## Results for crystals of three elements: shear modulus, formation energy, density and Poisson's ratio

Below are the shear modulus, formation energy, density and Poisson's ratio of 7 crystals of three elements, all calculated with SevenNet-0 in SevenNet.

| crystal | shear modulus (GPa) | formation energy (eV/atom) | density (g/cm³) | Poisson's ratio |
|---|---|---|---|---|
| BaTiO2 (R3m) | 15.65 | -2.288 | 4.864 | 0.39 |
| Sr4Te3Se (Pm-3m) | 18.81 | -1.816 | 4.636 | 0.27 |
| Be2AlNi3 (P-3m1) | 32.55 | -0.532 | 6.112 | 0.42 |
| Ge4Te3Se (Pm-3m) | 36.31 | -0.122 | 5.967 | 0.25 |
| TaAgPt3 (Cm) | 42.97 | -0.427 | 17.843 | 0.40 |
| Fe2PdPt (C2/m) | 54.82 | -0.118 | 12.347 | 0.36 |
| HfWN (P31m) | 70.75 | -0.769 | 15.120 | 0.38 |

On the whole, the density rises with the shear modulus in this table. Sr4Te3Se doesn't follow this. Its shear modulus is higher than that of BaTiO2 (18.81 GPa against 15.65 GPa), yet its density, 4.636 g/cm³, is lower than the 4.864 g/cm³ of BaTiO2.